What we had here were 9 films that contain selenium, and for each of them we calculated the electron affinity and minimum direct gap with PBEsol, using SIESTA 5.4.2. The geometries came from an earlier relaxation with HSE06.

| crystal | crystal structure | film | electron affinity (eV) | minimum direct gap (eV) |
|---|---|---|---|---|
| Sr5TeSe4(001) | I4/m | 6.3 Å | 1.83 | 2.64 |
| MgZnSe2(110) | I-42d | 6.2 Å | 3.40 | 2.53 |
| Zn3Hg2Se5(100) | Imm2 | 4.1 Å | 3.63 | 2.14 |
| Zn4CdTeSe4(11-20) | R3m | 6.1 Å | 3.71 | 1.94 |
| Ag2SiSe3(010) | Cmc2_1 | 10.8 Å | 4.10 | 1.32 |
| Mg6Se5S(010) | C2/m | 11.5 Å | 3.70 | 1.25 |
| MgSn2Pb2Se5(100) | Imm2 | 8.3 Å | 3.34 | 1.13 |
| Pb5Te3Se2(11-20) | R-3m | 8.9 Å | 3.74 | 1.09 |
| HfCu2Se3(110) | C2/m | 11.2 Å | 4.46 | 0.99 |

We saw electron affinity run against minimum direct gap in the main, so that a larger minimum direct gap usually went with a smaller electron affinity. Zn4CdTeSe4(11-20) and MgSn2Pb2Se5(100) were among the cases that broke the trend. With 1.94 eV, Zn4CdTeSe4(11-20) had a minimum direct gap that was larger than the 1.13 eV of MgSn2Pb2Se5(100), and still its electron affinity of 3.71 eV was larger than the 3.34 eV of MgSn2Pb2Se5(100). We grouped together the 3 crystals that contain zinc. Their minimum direct gap averaged 2.20 eV, while the other crystals averaged 1.40 eV.